The table below lists the mean nearest-neighbour distance, band gap and maximum zone-centre phonon frequency without LO shift of 12 crystals of space group C2/c. All values were calculated with PBEsol in the unnamed code.

| crystal | mean nearest-neighbour distance (Å) | band gap (eV) | max. phonon at Γ, no LO shift (cm⁻¹) |
|---|---|---|---|
| BiO2 | 2.1154 | 1.2 | 633.28 |
| ScTaO4 | 1.9396 | 3.7 | 804.48 |
| Ta2O5 | 1.8930 | 3.2 | 943.67 |
| YNbO4 | 1.9513 | 3.6 | 798.56 |
| Sr2ScNbO6 | 2.1125 | 3.0 | 807.95 |
| SrCoGe2O6 | 1.8562 | 0.2 | 786.84 |
| LaTaO4 | 1.9846 | 4.0 | 784.43 |
| KAgSiO3 | 1.8855 | 1.6 | 969.03 |
| NaMgGaO3 | 1.9336 | 2.2 | 737.41 |
| Ge3TeSe2 | 2.7924 | 0.0 | 177.37 |
| Sc2GaN3 | 2.1720 | 0.9 | 647.14 |
| CaZnSi2O6 | 1.7348 | 4.1 | 1023.43 |

The mean nearest-neighbour distance runs from 1.7348 Å for CaZnSi2O6 up to 2.7924 Å for Ge3TeSe2. Crystals with a higher maximum zone-centre phonon frequency without LO shift mostly have a smaller mean nearest-neighbour distance. The trend is not followed by Sr2ScNbO6 and NaMgGaO3. The maximum zone-centre phonon frequency without LO shift of Sr2ScNbO6 is higher (807.95 cm⁻¹, against 737.41 cm⁻¹ for NaMgGaO3), while the mean nearest-neighbour distance of Sr2ScNbO6, at 2.1125 Å, is larger than the 1.9336 Å of NaMgGaO3.

Keep in mind that band gaps calculated with PBEsol are usually smaller than measured ones.